Here we collect band gap and effective hole mass of 10 crystals that contain germanium, each value calculated with LDA using SIESTA 5.4.2. The structures come from an earlier relaxation with r2SCAN, a different method from the one used here.

| crystal | structure | band gap (eV) | hole mass (mₑ) |
|---|---|---|---|
| HfGeN2O | Cc | 3.4 | 2.708 |
| ZnGeO3 | R3c | 1.7 | 2.603 |
| Zr3Ge3N8 | P-6 | 1.4 | 1.219 |
| Mg2GeSnO4 | Cm | 1.7 | 0.668 |
| Mn2Cu4SiGeS8 | Pm | 0.4 | 0.511 |
| Ge2PbTe2Se | Cm | 0.5 | 0.284 |
| MgAg2GeSe4 | I-4 | 0.4 | 0.195 |
| Mg2Ag4GeSnSe8 | C2 | 0.3 | 0.158 |
| Ge4SnTe2Se3 | I4mm | 0.3 | 0.153 |
| Si3Ge11 | Cm | 0.4 | 0.066 |

We see a general tendency for a larger effective hole mass to go with a larger band gap. Compare Mg2Ag4GeSnSe8 with Si3Ge11: the effective hole mass of Mg2Ag4GeSnSe8 is larger (0.158 mₑ against 0.066 mₑ), and still its band gap is smaller, at 0.3 eV against 0.4 eV. The 3 crystals that contain oxygen have a mean band gap of 2.3 eV. The others average 0.5 eV.